This page lists the elastic constant C11, maximum zone-centre phonon frequency without LO shift and bulk modulus of 10 crystals that contain magnesium. I calculated all values with MACE-MPA-0 in MACE.

```
crystal      structure  C11 (GPa)  max. phonon at Γ, no LO shift (cm⁻¹)  bulk modulus (GPa)
MgZrAl2O6       P4/mmm      359.1                                   831              192.01
MgHf2ZnO6           R3      272.5                                   625              148.75
Mg4MnO5           R-3m      291.6                                   554              146.82
Mg4VN4           P-43m      248.5                                   578              127.69
MgZn4O5            R3m      202.6                                   548              126.98
MgSiAs2           R-3m      130.2                                   280               73.87
MgGa2P2           R-3m      127.4                                   286               71.35
Mg4BeSe5           I-4       78.3                                   439               52.51
Mg2Zn3CdSe6       P3m1       76.5                                   294               49.34
Mg4PbBi2P2      P4/mmm       66.0                                   359               41.67
```

- Maximum zone-centre phonon frequency without LO shift ranges from 280 cm⁻¹ for MgSiAs2 up to 831 cm⁻¹ for MgZrAl2O6.
- Sorting by bulk modulus puts the crystals roughly, but not exactly, in order of rising maximum zone-centre phonon frequency without LO shift.
- One case against the trend: for MgSiAs2 the bulk modulus is 73.87 GPa and the maximum zone-centre phonon frequency without LO shift is 280 cm⁻¹, for Mg4PbBi2P2 the bulk modulus is 41.67 GPa and the maximum zone-centre phonon frequency without LO shift is 359 cm⁻¹. The higher bulk modulus here comes with the lower maximum zone-centre phonon frequency without LO shift.
- Mean maximum zone-centre phonon frequency without LO shift: 640 cm⁻¹ for the 4 crystals that contain oxygen, 373 cm⁻¹ for all others.

I can't tell from these calculations whether all of the crystals can be made. Some of them have so far only been described on paper.